Mean nearest-neighbour distance and surface energy of films that contain gallium

This table gathers calculated values of mean nearest-neighbour distance and surface energy for 9 films that contain gallium. The calculations used PET-OMAD-S+D3(BJ) and were run in UPET.

```
crystal          crystal structure    film  mean nearest-neighbour distance (Å)  surface energy (J/m²)
Al4GaP5(100)                  Imm2   3.9 Å                                2.290                   1.08
Ga5As3P2(100)                 Imm2   7.9 Å                                2.355                   1.02
GaInO3(11-20)                  R3c  10.5 Å                                1.948                   1.64
Ga5As4P(11-20)                 R3m   6.0 Å                                2.398                   0.99
AlGaPN(11-20)                 P3m1   5.2 Å                                1.978                   1.10
GaAlSb2(100)                 P-4m2  19.6 Å                                2.621                   0.83
Ga3In2P5(11-20)                R3m   7.9 Å                                2.376                   1.01
GaN(110)               zinc blende   6.4 Å                                1.883                   2.28
Ga2InN3(100)                Cmc2_1   9.9 Å                                1.929                   2.14
```

The ranking by mean nearest-neighbour distance is the ranking by surface energy turned around exactly. On average, the surface energy is 1.84 J/m² for the 3 crystals that contain nitrogen and 1.09 J/m² for the others.